## Table of volume per atom and Young's modulus: crystals of three elements

Below are volume per atom and Young's modulus for 16 crystals of three elements. The values come from SevenNet-l3i5+D3(BJ) calculations run in SevenNet 0.13.0.

```
crystal	volume per atom (Å³)	Young's modulus (GPa)
ZnHg5S6 (Pm)	24.80	35.97
Ga7InSe8 (Cm)	25.13	37.36
TiSnSe4 (P3m1)	23.58	37.38
TiGe2O6 (C2)	15.15	38.28
Bi4Se5S (Pm)	27.78	39.02
Ti2SN2 (Cmc2_1)	16.89	43.16
Zr2SeS3 (P3m1)	22.85	54.24
Al5AsP4 (R3m)	20.66	103.32
ZrHfO4 (I4_1/a)	11.27	156.13
ZrZnO3 (R3c)	11.94	158.66
SrMgO2 (P4/mmm)	13.88	167.26
CaMg2N2 (P-3m1)	12.95	185.57
AlInO3 (R3c)	10.33	245.85
ScAlO3 (R3c)	9.83	253.51
AlInO3 (Imma)	10.07	257.61
TiSiO4 (Cmmm)	9.16	342.29
```

Sorting by Young's modulus brings out an inverse trend. A higher Young's modulus generally means a smaller volume per atom. Against the trend, Zr2SeS3 has a higher Young's modulus than TiGe2O6, 54.24 GPa against 38.28 GPa, and a volume per atom that is larger, 22.85 Å³ against 15.15 Å³. 342.29 GPa for TiSiO4 is the highest Young's modulus listed. The lowest is 35.97 GPa, for ZnHg5S6.